Calculated band gap and formation energy for crystals of space group P-4

The table lists the band gap and formation energy of 9 crystals of space group P-4, calculated with PBEsol in GPAW. The mean atomic mass column reflects the formula of each crystal, not a computed value.

| crystal | mean atomic mass (u) | band gap (eV) | formation energy (eV/atom) |
|---|---|---|---|
| Ti3SnTe8 | 106.9 | 0.000 | −0.41 |
| Ti3SnSe8 | 74.5 | 0.856 | −0.66 |
| Sr3CaHf2Sn2O12 | 54.5 | 4.129 | −2.86 |
| Sc2CuAgCl8 | 45.4 | 2.199 | −1.51 |
| Mg5Cd3S8 | 44.7 | 2.349 | −1.13 |
| Ti3SnS8 | 43.2 | 1.324 | −0.86 |
| TaNb2AsO10 | 43.0 | 2.864 | −2.31 |
| V2WMoO10 | 38.7 | 0.000 | −2.15 |
| Ti3SnO8 | 32.5 | 3.642 | −2.57 |

Replacing one element by the next in its group lowers the band gap each time: Ti3SnO8 3.642 eV, Ti3SnS8 1.324 eV, Ti3SnSe8 0.856 eV, Ti3SnTe8 0.000 eV. Crystals with a larger band gap mostly have a lower formation energy.

One exception is Ti3SnS8 compared with V2WMoO10. Its band gap is larger (1.324 eV against 0.000 eV), while its formation energy is higher (−0.86 eV/atom against −2.15 eV/atom). The mean band gap is 2.659 eV over the 4 crystals that contain oxygen and 1.346 eV over the others. PBEsol usually gives band gaps smaller than the measured values.